## Computed ionisation energy, band gap and electron affinity of films that contain oxygen

The table below gives the ionisation energy, band gap and electron affinity of 6 films that contain oxygen, all calculated with HSE06@PBE in GPAW 26.7.0. These values rest on structures relaxed with PBEsol.

```
crystal        crystal structure    film  ionisation energy (eV)  band gap (eV)  electron affinity (eV)
GeO2(0001)                P3_221  19.0 Å                    9.76          5.277                     4.5
GeSnO4(010)               P2_1/c   9.8 Å                    9.00          2.783                     6.2
ZnGeO3(11-20)                R-3   7.5 Å                    8.62          3.699                     4.9
LiNbO3(11-20)                R-3   5.2 Å                    8.30          5.654                     2.6
LaNbO4(001)               I4_1/a  11.5 Å                    8.05          5.921                     2.1
ZrSiO4(110)                F-43m   8.8 Å                    7.17          2.864                     4.3
```

The band gap and the electron affinity mostly run opposite: where the band gap is larger, the electron affinity tends to be smaller. An exception is GeO2(0001): its band gap is larger than that of ZrSiO4(110) (5.277 eV against 2.864 eV), yet its electron affinity is larger (4.5 eV against 4.3 eV).